This table collects calculated minimum direct gap, electron affinity and ionisation energy for 7 films that contain oxygen. All values come from r2SCAN+rVV10 calculations carried out in VASP. All structures used here had first been relaxed with LDA.

| crystal | crystal structure | film | minimum direct gap (eV) | electron affinity (eV) | ionisation energy (eV) |
|---|---|---|---|---|---|
| LiNb2HO6(0001) | – | 9 Å, H at the surface | 4.0 | 4.4 | 8.2 |
| TiO2(110) | I4_1/amd | 6.6 Å | 2.6 | 4.1 | 6.8 |
| SiO2(001) | P4_12_12 | 8.5 Å | 4.4 | 3.9 | 8.2 |
| KNO3(010) | Pnma | 10.6 Å | 2.9 | 3.5 | 6.5 |
| Ta2O5(010) | Cmmm | 6.5 Å | 3.5 | 3.4 | 5.9 |
| MgO(110) | zinc blende | 6.4 Å | 3.7 | 2.4 | 5.8 |
| RbLiO(11-20) | P6_3/mmc | 6.8 Å | 1.4 | 0.7 | 2.0 |

There is a general tendency for the electron affinity to be larger in crystals with a higher ionisation energy. The tendency does not hold for SiO2(001) and TiO2(110). With an ionisation energy of 8.2 eV, SiO2(001) exceeds TiO2(110) (6.8 eV), while its electron affinity of 3.9 eV is smaller than the 4.1 eV of TiO2(110).